Here we look at 10 films that contain cobalt. Their density of states near the Fermi level and work function, given in the table, come from calculations with PBEsol carried out in VASP.

```
crystal         crystal structure                    film  DOS within 0.2 eV of the Fermi level (states/eV per atom)  work function (eV)
Co2AsI(11-20)               P-6m2                  10.8 Å                                                        1.0               4.580
Al2GaCo3(110)              P4/mmm                   4.0 Å                                                        1.5               4.749
Fe5CoNi4(110)                P2/m                   6.4 Å                                                        1.0               4.605
Ta2Co9Mo(0001)               R-3m                  12.3 Å                                                        1.4               5.021
TiAl2Co(11-20)                R3m                   4.3 Å                                                        0.9               3.954
Co3Si2(11-20)               P-6m2                   3.8 Å                                                        1.0               4.925
Nb3Co2Mo(110)                Fmm2                   8.5 Å                                                        1.2               4.308
Al2CoCu(100)               Pmn2_1                   8.2 Å                                                        0.4               4.663
CoW2B2(100)                  Immm                   4.7 Å                                                        0.8               4.672
FeCoB2(010)                     –  8 Å, Fe at the surface                                                        0.8               4.780
```

The density of states near the Fermi level does not follow the work function in any obvious way here. Although the work function of Al2GaCo3(110) (4.749 eV) is close to that of FeCoB2(010) (4.780 eV), the two crystals differ clearly in density of states near the Fermi level, with 1.5 states/eV per atom and 0.8 states/eV per atom.